# Computed values: degree of spin polarisation near the Fermi level and maximum atomic spin moment of crystals that contain fluorine

This table holds calculated degree of spin polarisation near the Fermi level and maximum atomic spin moment for 10 crystals that contain fluorine. The method was PBE, run in FLEUR MaX-R8.1. Before these calculations, each crystal structure had been relaxed with PBEsol. Bear in mind that the mean atomic mass is not a computed value. The formula fixes it.

```
crystal          structure  mean atomic mass (u)  degree of spin polarisation (%)  max. spin moment of an atom (μB)
BaMnSbF             P4/nmm                  83.3                             0.28                               3.4
BaMnPF              P4/nmm                  60.6                            73.79                               1.3
CsTiF3    cubic perovskite                  47.6                           100.00                               1.5
Rb2KVF6              Fm-3m                  37.5                           100.00                               1.6
K2CoAgF6             Fm-3m                  35.9                            70.56                               2.6
FeNiF4                Cmmm                  31.8                           100.00                               3.7
CrNiF4                Cmmm                  31.1                            50.05                               3.0
KCoF3     cubic perovskite                  31.0                            99.91                               2.7
KFeF3     cubic perovskite                  30.4                           100.00                               3.6
TiOF                  R-3m                  27.6                            98.85                               0.8
```

Knowing the mean atomic mass of a crystal here does not help to guess its maximum atomic spin moment. The largest maximum atomic spin moment belongs to FeNiF4, with 3.7 μB. The smallest maximum atomic spin moment belongs to TiOF, with 0.8 μB.